**Calculated maximum gap near the Fermi level, distance to the site's neighbours and change in volume per atom of tin-doped crystals that contain phosphorus**

Below are maximum gap near the Fermi level, distance to the site's neighbours and change in volume per atom of 14 tin-doped crystals that contain phosphorus, all computed with r2SCAN using the unnamed plane-wave code.

```
crystal,crystal structure,defect,max. gap near the Fermi level (eV),mean distance to neighbours (Å),change in volume (%)
Zn2PN3,Cmc2_1,"Sn-doped, cell of 36 atoms",2.6,2.010,4.06
ZrP2S6,P4_2/m,"Sn-doped, cell of 36 atoms",1.8,2.422,3.65
AlGa3P4,P-43m,"Sn-doped, cell of 32 atoms",1.7,2.524,1.31
Ga2InP3,I-4m2,"Sn-doped, cell of 30 atoms",1.5,2.538,0.88
Zn2Si2As3P,C2,"Sn-doped, cell of 48 atoms",1.4,2.558,1.52
CdP2,Pna2_1,"Sn-doped, cell of 24 atoms",1.0,2.496,3.16
Al6As3P2N,P31m,"Sn-doped, cell of 36 atoms",0.8,2.358,1.87
AlIn5As2P4,Cm,"Sn-doped, cell of 36 atoms",0.8,2.624,0.86
AlGaIn2As2P2,Fmm2,"Sn-doped, cell of 32 atoms",0.8,2.632,2.38
Ga3In4AsP6,Cm,"Sn-doped, cell of 28 atoms",0.7,2.676,2.50
AlInP2,P3m1,"Sn-doped, cell of 32 atoms",0.7,2.597,1.74
InP,zinc blende,"Sn-doped, cell of 32 atoms",0.7,2.731,2.06
Sr2ZnBiP,P2_1/m,"Sn-doped, cell of 30 atoms",0.4,2.642,-0.19
In6SbAs2P3,P31m,"Sn-doped, cell of 36 atoms",0.2,2.664,0.90
```

Of all entries, Sn-doped InP has the largest distance to the site's neighbours, at 2.731 Å, and Sn-doped Zn2PN3 the smallest, at 2.010 Å. Crystals whose maximum gap near the Fermi level is larger tend to have a smaller distance to the site's neighbours. One case against the tendency is Sn-doped Ga2InP3 versus Sn-doped Al6As3P2N: maximum gap near the Fermi level 1.5 eV against 0.8 eV, but distance to the site's neighbours 2.538 Å against 2.358 Å, so the distance to the site's neighbours of Sn-doped Ga2InP3 is larger. Mean distance to the site's neighbours: 2.637 Å for the 7 crystals that contain indium, 2.430 Å for the others.